The following 14 crystals that contain cadmium were calculated with MACE-MPA-0 in MACE 0.3.16. The table gives their mean nearest-neighbour distance and density. Not every crystal here is known to be makeable. Some exist only on paper, and calculations of this kind do not settle the question.

| crystal | structure | mean nearest-neighbour distance (Å) | density (g/cm³) |
|---|---|---|---|
| Mg4CdPdAs4 | Pm | 2.659 | 4.9 |
| Zn4Cd3CuO8 | Cm | 2.034 | 5.9 |
| ZnCd3S4 | I-42m | 2.447 | 4.5 |
| K4Zn3CdO6 | P1 | 2.196 | 4.0 |
| CdP2 | Pna2_1 | 2.304 | 4.1 |
| SrCd2P2 | P-3m1 | 2.760 | 5.1 |
| Mg3CdO4 | P-43m | 2.031 | 3.9 |
| Al2In2CdHgO8 | Pm | 2.020 | 6.7 |
| CsNaCd8P6 | Pmmm | 2.814 | 4.9 |
| Cd2GeSnAsP3 | P1 | 2.454 | 4.8 |
| Zn2CdO3 | C2 | 2.040 | 5.8 |
| Ga2CdTe4 | I-4 | 2.702 | 5.3 |
| Cd2TeSe | P-4m2 | 2.756 | 5.4 |
| Mg2CdAsP | Pmm2 | 2.676 | 4.2 |

No consistent trend links the density to the mean nearest-neighbour distance across these crystals.